## Computed mean nearest-neighbour distance and band gap for a set of films that contain hafnium

For 7 films that contain hafnium, the mean nearest-neighbour distance and band gap were calculated with revPBE in SIESTA 5.4.2. The values are given below.

```
crystal	crystal structure	film	mean nearest-neighbour distance (Å)	band gap (eV)
HfO2(001)	rutile	4.8 Å	2.011	2.775
HfGeO4(10-10)	P6_3mc	5.2 Å	1.809	1.237
HfVIr6(111)	–	9 Å, V at the surface	2.634	0.000
HfIr3(111)	–	9 Å, Hf at the surface	2.744	0.000
HfTaIr6(111)	–	9 Å, Ta at the surface	2.690	0.000
HfNi2Si2(100)	I4/mmm	7.5 Å	2.376	0.000
ZrHfIr6(111)	–	9 Å, Zr at the surface	2.741	0.000
```

A larger mean nearest-neighbour distance tends to go with a smaller band gap, though not in every case. HfO2(001) and HfGeO4(10-10) run against this. HfO2(001) has the larger mean nearest-neighbour distance (2.011 Å against 1.809 Å), but its band gap, 2.775 eV, is larger than the 1.237 eV of HfGeO4(10-10). The mean nearest-neighbour distance ranges from 1.809 Å for HfGeO4(10-10) to 2.744 Å for HfIr3(111).